The following 9 crystals that contain rhenium are shown with densities of states near the Fermi level. The calculations used PBE and were run in CP2K. The structures were relaxed with PBEsol before these calculations. The mean atomic mass is fixed by the formula. It is not an output of the calculations.

```
crystal    structure  mean atomic mass (u)  DOS within 0.2 eV of the Fermi level (states/eV per atom)
TaRe2         I4/mmm                   184                                                       0.66
ReMoO6          Pmm2                    47                                                       0.15
AlRe2B2         Cmmm                    84                                                       0.31
TaRe          P4/nmm                   184                                                       0.65
ReMoO6        P4/mmm                    47                                                       0.16
Fe2ReSi      Heusler                    81                                                       0.67
Fe3Ni2Re3       Amm2                   105                                                       0.91
ReWS6           P4/m                    70                                                       0.35
ReWO6         P4/mmm                    58                                                       0.17
```

At 0.91 states/eV per atom, the density of states near the Fermi level of Fe3Ni2Re3 is the highest here. The density of states near the Fermi level of ReMoO6 (Pmm2), 0.15 states/eV per atom, is the lowest. Where the density of states near the Fermi level is higher, the mean atomic mass is mostly higher as well.

Fe2ReSi and TaRe go against this. The density of states near the Fermi level of Fe2ReSi is higher, 0.67 states/eV per atom against 0.65 states/eV per atom. Yet its mean atomic mass is lower, 81 u against 184 u. Compare TaRe2 and Fe2ReSi. Their density of states near the Fermi level is almost equal (0.66 states/eV per atom and 0.67 states/eV per atom), but their mean atomic mass is not (184 u and 81 u).